Using UPET 0.3.1, the distance to the site's neighbours and change in volume per atom were calculated at the PET-OMat-S+D3(BJ) level for 14 point defects in crystals that contain tin, and the values are summarised in the following table.

\begin{tabular}{lrrrr}
\hline
crystal & crystal structure & defect & mean distance to neighbours (Å) & change in volume (\%) \\
\hline
ThPdSn & half-Heusler & 12.5\% As & 2.967 & -1.075 \\
Sn4Se3S5 & P3m1 & 11.1\% Br & 2.889 & 0.284 \\
Sn2Se3S & P-3m1 & 16.7\% Cl & 2.854 & -0.311 \\
ZrSn3Se4S4 & P3m1 & Cl-doped, cell of 36 atoms & 2.779 & 0.386 \\
HfSnSe2S2 & P3m1 & Zr-doped, cell of 24 atoms & 2.644 & -0.222 \\
SnO2 & P4\_2/mnm & Se-doped, cell of 24 atoms & 2.481 & 5.836 \\
SnPbO2 & P4/nmm & 6.25\% N, +1.6\% biaxial strain in the (001) plane & 2.293 & -0.779 \\
MgZnSn2O6 & R3 & Bi-doped, cell of 40 atoms & 2.259 & 1.581 \\
SiGeSn2O8 & Cmm2 & Bi-doped, cell of 48 atoms & 2.146 & 1.382 \\
Mg2GeSnN4 & Pc & 12.5\% C & 2.132 & 2.021 \\
ZnSnO3 & R-3 & Sb-doped, cell of 40 atoms & 2.030 & -0.218 \\
Si2GeSnO8 & Pm & 6.25\% F & 2.029 & 2.151 \\
SnSiO4 & Cmmm & Ga-doped, cell of 24 atoms & 1.992 & -1.931 \\
Si4SnC5 & I-4m2 & N-doped, cell of 50 atoms & 1.926 & -0.543 \\
\hline
\end{tabular}

The change in volume per atom gives no useful indication of the distance to the site's neighbours for the crystals listed here.